We report the mean nearest-neighbour distance, density and band gap of 14 crystals of space group Cm, calculated at the WC level with SIESTA.

```
crystal,mean nearest-neighbour distance (Å),density (g/cm³),band gap (eV)
KNO2,1.6616,1.9,2.39
GaAlAs2,2.4665,4.4,1.05
NbVSe5,2.3647,4.6,0.00
AlGa2As3,2.4699,4.7,0.68
Al2Ga3InAs6,2.4764,4.8,0.57
ScAl2InO6,1.9272,4.8,3.00
Sc2Ge2Te3S2,2.6595,5.0,0.52
SiGe4Sn3,2.5313,5.1,0.00
GaCd2CuSe4,2.4863,5.5,0.00
HfTi5C3N3,2.1143,6.8,0.00
TaNbP4,2.4569,7.0,0.00
AlNiCu3,2.5082,7.7,0.00
NiPd2Sb4,2.6852,8.7,0.00
TaNbBi2,2.8713,12.6,0.00
```

On the whole, the data show an inverse tendency, with a lower density mostly found alongside a larger band gap. One exception is Sc2Ge2Te3S2 relative to NbVSe5. The band gap is 0.52 eV for Sc2Ge2Te3S2 and 0.00 eV for NbVSe5, but the density of Sc2Ge2Te3S2, 5.0 g/cm³, is higher than the 4.6 g/cm³ of NbVSe5. Of the crystals considered, TaNbBi2 has the highest density, at 12.6 g/cm³, whereas KNO2 has the lowest, at 1.9 g/cm³.